# Calculated band gap, mean nearest-neighbour distance and static permittivity of crystals of three elements

Given below: band gap, mean nearest-neighbour distance and static permittivity of 9 crystals of three elements. All values were calculated with PBE, using VASP 6.6.1.

| crystal | structure | band gap (eV) | mean nearest-neighbour distance (Å) | static relative permittivity |
|---|---|---|---|---|
| Cd2SiO4 | I4/mmm | 0.382 | 1.956 | 28.09 |
| Sc3InN4 | Pmm2 | 1.373 | 2.151 | 26.65 |
| Al5GaP6 | Pmm2 | 1.613 | 2.383 | 10.81 |
| Zn2CdS3 | Cmc2_1 | 1.660 | 2.394 | 9.63 |
| Al3InN4 | C2/m | 2.892 | 2.048 | 37.79 |
| CsCdF3 | cubic perovskite | 3.242 | 2.470 | 9.58 |
| Na3I2Br | P-3m1 | 3.362 | 3.155 | 7.86 |
| CaTiO3 | R-3 | 3.643 | 1.972 | 20.34 |
| NaScF4 | R-3m | 6.098 | 2.151 | 16.49 |

The static permittivity tends to be lower where the mean nearest-neighbour distance is larger. Counterexample: Sc3InN4 and CaTiO3. Mean nearest-neighbour distance: 2.151 Å and 1.972 Å. Static permittivity: 26.65 and 20.34. So Sc3InN4 has the larger mean nearest-neighbour distance and yet the higher static permittivity. Of all entries, Al3InN4 has the highest static permittivity and Na3I2Br the lowest: 37.79 and 7.86.